Results for crystals that contain selenium: density and mean nearest-neighbour distance

This section reports calculated density and mean nearest-neighbour distance for 8 crystals that contain selenium. All values were obtained with HSE06+D3(BJ) as implemented in the unnamed plane-wave code.

| crystal | structure | density (g/cm³) | mean nearest-neighbour distance (Å) |
|---|---|---|---|
| PdSe2 | Pnnm | 7.420 | 2.3939 |
| HSeC2 | C2/c | 2.933 | 1.3551 |
| GaSe | R3m | 5.241 | 2.4364 |
| PdSe2 | Fd-3m | 6.787 | 2.4733 |
| Se3C4N5 | P-1 | 3.423 | 1.4657 |
| Ga2Se3S2 | Cm | 4.713 | 2.3672 |
| La2SeCl2F2 | R-3m | 5.082 | 2.6669 |
| Ga4SeS3 | Cm | 4.384 | 2.3333 |

There is a general tendency for the density to be higher in crystals with a larger mean nearest-neighbour distance. The tendency does not hold for La2SeCl2F2 and PdSe2 (Pnnm): with 2.6669 Å the mean nearest-neighbour distance of La2SeCl2F2 is larger than the 2.3939 Å of PdSe2 (Pnnm), while the density of La2SeCl2F2, 5.082 g/cm³, is lower than that of PdSe2 (Pnnm), 7.420 g/cm³. With a mean nearest-neighbour distance of 2.3939 Å, PdSe2 (Pnnm) is close to GaSe (2.4364 Å). Their densities, however, are clearly different: 7.420 g/cm³ for PdSe2 (Pnnm) and 5.241 g/cm³ for GaSe.